This table covers 10 point defects in crystals that contain aluminium. Listed are gap between filled and empty levels and maximum atomic spin moment, calculated at the HSE06+D3(BJ) level with VASP. The calculations used structures previously relaxed with PBEsol.

```
crystal,crystal structure,defect,gap between filled and empty levels (eV),max. spin moment of an atom (μB)
Al2PN,Cm,5.56% Zn,0.00,0.1
Al3GaO6,R3,"Pb-doped, cell of 40 atoms",1.22,0.3
Al2AsP,R3m,"As vacancy, cell of 27 atoms",0.40,0.1
AlSb,zinc blende,"Al-on-Sb antisite, cell of 32 atoms",0.00,0.1
AlAgO2,P6_3/mmc,"Cd-doped, cell of 32 atoms",0.00,0.1
AlBN2,Pmc2_1,25% Hg,0.00,0.3
GaAlAs2,R3m,"Al vacancy, cell of 27 atoms",0.24,0.2
ZnAl4CdO8,Cm,"Al vacancy (site 2 of 4), cell of 27 atoms",0.00,0.5
AlN,wurtzite,"Ge-doped, −0.5% biaxial strain in the (0001) plane, cell of 36 atoms",0.27,0.2
AlCuTe2,P3m1,5.56% Cl,0.46,0.1
```

In this table, gap between filled and empty levels and maximum atomic spin moment show no clear relation.